**Calculated minimum direct gap and formation energy for crystals of three elements**

We calculated the minimum direct gap and formation energy of 18 crystals of three elements with r2SCAN, using VASP. The results are collected in the table.

| crystal | minimum direct gap (eV) | formation energy (eV/atom) |
|---|---|---|
| Sc3AlO6 (R-3) | 4.79 | -3.6819 |
| SrCaO2 (P4/mmm) | 3.83 | -3.0770 |
| Mg6TeS5 (C2) | 3.19 | -1.5293 |
| Li3SbO4 (P-43n) | 3.06 | -1.8871 |
| Mg5Te4S (I-4m2) | 2.79 | -1.1481 |
| NaInS2 (R-3m) | 2.52 | -1.1132 |
| Mg2PbS3 (P-3m1) | 2.46 | -1.2880 |
| WGeO4 (P2/c) | 2.38 | -1.8693 |
| GeSb2O6 (P-31m) | 2.35 | -1.4229 |
| SrMg2Sb2 (P-3m1) | 2.09 | -0.9320 |
| Y2Mg3Sb4 (P-43m) | 1.75 | -0.6755 |
| Ag5I4F (I4/mmm) | 1.40 | -0.4644 |
| ZrHfS4 (I-4m2) | 1.28 | -1.7119 |
| Pb6Te5Se (P-3m1) | 0.99 | -0.5354 |
| Al2In3Sb5 (Imm2) | 0.69 | -0.2423 |
| Na2PtC2 (P-3m1) | 0.50 | -0.1926 |
| Cd2PI (P3m1) | 0.45 | -0.3668 |
| CsZn4As3 (P4/mmm) | 0.20 | -0.4073 |

The formation energy was highest for Na2PtC2 (-0.1926 eV/atom) and lowest for Sc3AlO6 (-3.6819 eV/atom). As a tendency, a higher formation energy went with a smaller minimum direct gap in this table. The trend did not hold for NaInS2 and ZrHfS4: NaInS2 had the higher formation energy (-1.1132 eV/atom, against -1.7119 eV/atom for ZrHfS4), but its minimum direct gap, 2.52 eV, was larger than that of ZrHfS4, 1.28 eV. The mean formation energy was -2.3876 eV/atom among the 5 crystals that contain oxygen and -0.8159 eV/atom among the rest.